Calculated density, lattice parameter b, lattice parameter c and mean nearest-neighbour distance of crystals of space group Fmm2 that contain palladium

This table covers 6 crystals of space group Fmm2 that contain palladium. Their density, lattice parameter b, lattice parameter c and mean nearest-neighbour distance were calculated with PBEsol using GPAW.

```
crystal,density (g/cm³),b (Å),c (Å),mean nearest-neighbour distance (Å)
Al3CdPd2,6.720,8.802,8.412,2.6092
Al3InPd2,6.685,8.887,8.475,2.6316
Al3GaPd2,6.294,8.527,8.492,2.6056
NiAg10PdSn4,10.248,11.527,10.363,2.8058
CuPd5As2P2,7.663,8.257,11.012,2.3743
Cu5PdAs2P2,6.496,7.767,11.096,2.3145
```

In this table, mean nearest-neighbour distances and lattice parameters b put the crystals in one and the same order. Of the crystals listed, NiAg10PdSn4 has the largest lattice parameter b, 11.527 Å, and Cu5PdAs2P2 the smallest, 7.767 Å.